### Crystals that contain yttrium: mean nearest-neighbour distance, band gap and density

Below are PBEsol results for 8 crystals that contain yttrium. The calculations were run in GPAW 26.7.0 and give the mean nearest-neighbour distance, band gap and density of each crystal.

```
crystal    structure  mean nearest-neighbour distance (Å)  band gap (eV)  density (g/cm³)
YCuO2           R-3m                                 1.93          2.642             5.09
YSc4InN6        Amm2                                 2.14          0.987             4.64
SrYPd4C4        F222                                 2.16          0.000             7.53
YIn2N3         P-3m1                                 2.35          0.972             7.64
YAl2Ni          Cmcm                                 2.53          0.000             4.82
Y4AlGaAs6       P3m1                                 2.63          0.549             4.26
YGa3        P6_3/mmc                                 2.81          0.000             6.61
LuYHg6          R-3m                                 3.03          0.000            13.79
```

Mean nearest-neighbour distance and band gap tend to move in opposite directions. Where the mean nearest-neighbour distance is larger, the band gap is usually smaller. The trend does not hold for Y4AlGaAs6 and SrYPd4C4. Y4AlGaAs6 has a larger mean nearest-neighbour distance than SrYPd4C4 (2.63 Å and 2.16 Å). Its band gap of 0.549 eV is still larger than the 0.000 eV of SrYPd4C4.

A known tendency of PBEsol is to give band gaps that are smaller than measured values.